## Point defects in crystals that contain silicon: maximum gap near the Fermi level and maximum atomic spin moment

The table lists the maximum gap near the Fermi level and maximum atomic spin moment of 9 point defects in crystals that contain silicon. All values were calculated with LDA in CP2K 2026.2. All structures had been relaxed with PBE first. That is a different method from the one used here.

```
crystal     crystal structure                                      defect  max. gap near the Fermi level (eV)  max. spin moment of an atom (μB)
TiSi2SnO8                Immm                   B-doped, cell of 36 atoms                               1.332                             0.706
Si2GeN4                 I-42d                Si vacancy, cell of 27 atoms                               2.433                             0.712
SnSiO4                     P2                  Sb-doped, cell of 36 atoms                               1.438                             0.426
Si4Ge                    C2/m  Si vacancy (site 2 of 4), cell of 29 atoms                               0.201                             0.000
Ge2SiN4                    Pm  Ge vacancy (site 1 of 4), cell of 41 atoms                               2.233                             0.999
SiO2                       C2                   N-doped, cell of 24 atoms                               5.057                             0.868
SiGe5N8                   I-4  Ge vacancy (site 1 of 2), cell of 27 atoms                               1.321                             0.743
Si2Ge3SnN8                 Pm           Cu interstitial, cell of 29 atoms                               1.156                             0.401
Si5GeN8                    Pm                                     12.5% O                               1.539                             0.594
```

The maximum atomic spin moment ranges from 0.000 μB for the Si vacancy in Si4Ge to 0.999 μB for the Ge vacancy in Ge2SiN4. The maximum atomic spin moment and the maximum gap near the Fermi level tend to rise together. A larger maximum atomic spin moment mostly goes with a larger maximum gap near the Fermi level. Compare the Ge vacancy in SiGe5N8 and Si5GeN8 with 12.5% O. The Ge vacancy in SiGe5N8 has a larger maximum atomic spin moment, 0.743 μB against 0.594 μB. Yet its maximum gap near the Fermi level is smaller, 1.321 eV against 1.539 eV.